### Calculated volume per atom and formation energy for crystals of space group Cm that contain nitrogen

Logged here are 9 crystals of space group Cm that contain nitrogen with their volume per atom and formation energy, computed at the PBEsol level using the unnamed plane-wave code.

\begin{tabular}{lrr}
\hline
crystal & volume per atom (Å³) & formation energy (eV/atom) \\
\hline
Ga5InN6 & 11.999 & -0.461 \\
Y3Al2GaIn2N8 & 11.908 & -0.841 \\
TaWN2 & 12.202 & -0.519 \\
In5AsP2N2 & 21.326 & -0.014 \\
Y2ScGa2InN6 & 12.065 & -0.892 \\
Ga6AsN5 & 12.921 & -0.343 \\
Ta5WN6 & 11.122 & -1.130 \\
Al2In3SbN4 & 16.066 & -0.194 \\
TaCrN2 & 10.941 & -0.606 \\
\hline
\end{tabular}

On the whole, crystals with a larger volume per atom also have a higher formation energy. The tendency is not without exceptions. Y2ScGa2InN6 goes against this: its volume per atom is larger than that of TaCrN2 (12.065 Å³ against 10.941 Å³), yet its formation energy is lower (−0.892 eV/atom against −0.606 eV/atom). Formation energy runs from −1.130 eV/atom for Ta5WN6 up to −0.014 eV/atom for In5AsP2N2. Volume per atom hardly separates Ta5WN6 from TaCrN2 (11.122 Å³ and 10.941 Å³), whereas formation energy does so clearly (−1.130 eV/atom and −0.606 eV/atom).